Here are 9 crystals that contain gallium with their longitudinal speed of sound, volume per atom and band gap. Every value was computed with PBEsol+D3(BJ), and the runs were done in GPAW.

| crystal | structure | longitudinal speed of sound (km/s) | volume per atom (Å³) | band gap (eV) |
|---|---|---|---|---|
| GaAs | wurtzite | 4.963 | 22.368 | 0.599 |
| GaBi | zinc blende | 3.176 | 30.524 | 0.000 |
| Li2Ga2TeSe3 | C2 | 3.663 | 23.637 | 2.063 |
| GaInSe2 | P4/mmm | 3.942 | 21.547 | 0.000 |
| GaBP2 | R3m | 7.609 | 15.551 | 0.149 |
| GaInN2 | P-4m2 | 6.339 | 13.313 | 0.346 |
| GaSb | zinc blende | 4.179 | 27.599 | 0.311 |
| GaAl3N4 | P-43m | 9.444 | 10.699 | 3.341 |
| GaN | zinc blende | 7.542 | 11.680 | 1.658 |

The volume per atom and the longitudinal speed of sound pull in opposite directions. A larger volume per atom usually means a lower longitudinal speed of sound. An exception to this trend shows up with GaAs and GaInSe2. Although GaAs has the larger volume per atom of the two (22.368 Å³ against 21.547 Å³), its longitudinal speed of sound is higher, at 4.963 km/s against 3.942 km/s.